### Films with (010) faces: electron affinity, mean nearest-neighbour distance and minimum direct gap

The table below gives the electron affinity, mean nearest-neighbour distance and minimum direct gap of 10 films with (010) faces. All values were obtained from PBE calculations carried out in VASP.

```json
[
  {"crystal": "LaSeBr(010)", "crystal structure": "Pnma", "film": "4.5 Å", "electron affinity (eV)": 3.347, "mean nearest-neighbour distance (Å)": 2.964, "minimum direct gap (eV)": 2.8},
  {"crystal": "TiO2(010)", "crystal structure": "Pbcn", "film": "11.2 Å", "electron affinity (eV)": 4.497, "mean nearest-neighbour distance (Å)": 1.854, "minimum direct gap (eV)": 2.6},
  {"crystal": "K2TaAgS4(010)", "crystal structure": "Fddd", "film": "6.8 Å", "electron affinity (eV)": 2.587, "mean nearest-neighbour distance (Å)": 2.536, "minimum direct gap (eV)": 2.4},
  {"crystal": "Al4As3P(010)", "crystal structure": "Cm", "film": "4.0 Å", "electron affinity (eV)": 3.716, "mean nearest-neighbour distance (Å)": 2.369, "minimum direct gap (eV)": 2.2},
  {"crystal": "BiSI(010)", "crystal structure": "Pnma", "film": "4.2 Å", "electron affinity (eV)": 4.439, "mean nearest-neighbour distance (Å)": 2.766, "minimum direct gap (eV)": 1.9},
  {"crystal": "NbVO5(010)", "crystal structure": "Cm", "film": "9.3 Å", "electron affinity (eV)": 5.043, "mean nearest-neighbour distance (Å)": 1.748, "minimum direct gap (eV)": 1.8},
  {"crystal": "ZrWN2O2(010)", "crystal structure": "Pc", "film": "15.3 Å", "electron affinity (eV)": 4.899, "mean nearest-neighbour distance (Å)": 1.937, "minimum direct gap (eV)": 1.7},
  {"crystal": "Cs3ClO(010)", "crystal structure": "Pnma", "film": "6.7 Å", "electron affinity (eV)": 1.181, "mean nearest-neighbour distance (Å)": 2.842, "minimum direct gap (eV)": 0.9},
  {"crystal": "HfTiS4(010)", "crystal structure": "Pc", "film": "18.6 Å", "electron affinity (eV)": 5.311, "mean nearest-neighbour distance (Å)": 2.413, "minimum direct gap (eV)": 0.8},
  {"crystal": "LiSbSe2(010)", "crystal structure": "Cm", "film": "11.4 Å", "electron affinity (eV)": 4.306, "mean nearest-neighbour distance (Å)": 2.607, "minimum direct gap (eV)": 0.6}
]
```

In general, the mean nearest-neighbour distance tends to be smaller where the electron affinity is larger. The comparison of HfTiS4(010) with TiO2(010) runs counter to this trend. Although HfTiS4(010) has the larger electron affinity of the two (5.311 eV against 4.497 eV), its mean nearest-neighbour distance is larger (2.413 Å against 1.854 Å).

Values of the mean nearest-neighbour distance range from 1.748 Å for NbVO5(010) to 2.964 Å for LaSeBr(010). With electron affinities of 4.497 eV and 4.439 eV, TiO2(010) and BiSI(010) are nearly matched, but the mean nearest-neighbour distance of TiO2(010) is 1.854 Å and that of BiSI(010) is 2.766 Å.